Table of band gap and surface energy for films that contain phosphorus

This table holds calculated band gap and surface energy for 12 films that contain phosphorus. The calculations used PBEsol and were run in VASP.

| crystal | crystal structure | film | band gap (eV) | surface energy (J/m²) |
|---|---|---|---|---|
| RuAsP(100) | Pmn2_1 | 7.3 Å | 0.0 | 1.8 |
| Ba2Ag2BiP(11-20) | P-6m2 | 9.4 Å | 0.5 | 0.7 |
| ZrP2(010) | Pnma | 3.5 Å | 0.0 | 1.3 |
| GaAlP2(110) | I-42d | 3.9 Å | 2.0 | 0.8 |
| Al6As5P(010) | Cm | 6.0 Å | 0.3 | 0.9 |
| Sb4AsPS4(010) | Cm | 5.9 Å | 0.5 | 0.6 |
| Ta2AsP(11-20) | P-6m2 | 8.3 Å | 0.0 | 2.5 |
| NbMnP(010) | Pnma | 3.6 Å | 0.0 | 2.8 |
| Na3P(0001) | P6_3/mmc | 4.4 Å | 0.5 | 0.4 |
| AlGa2AsP2(11-20) | P3m1 | 5.9 Å | 0.3 | 0.9 |
| Al5AsP2N2(11-20) | R3m | 3.6 Å | 1.8 | 0.3 |
| In5As3P2(11-20) | R3m | 6.4 Å | 0.4 | 0.6 |

Of the crystals in the table, NbMnP(010) has the highest surface energy, at 2.8 J/m², and Al5AsP2N2(11-20) has the lowest surface energy, at 0.3 J/m². The surface energy and the band gap tend to move in opposite directions in this set. Against this trend, GaAlP2(110) has a band gap of 2.0 eV, which is larger than the 0.5 eV of Na3P(0001), although its surface energy of 0.8 J/m² is higher than the 0.4 J/m² of Na3P(0001).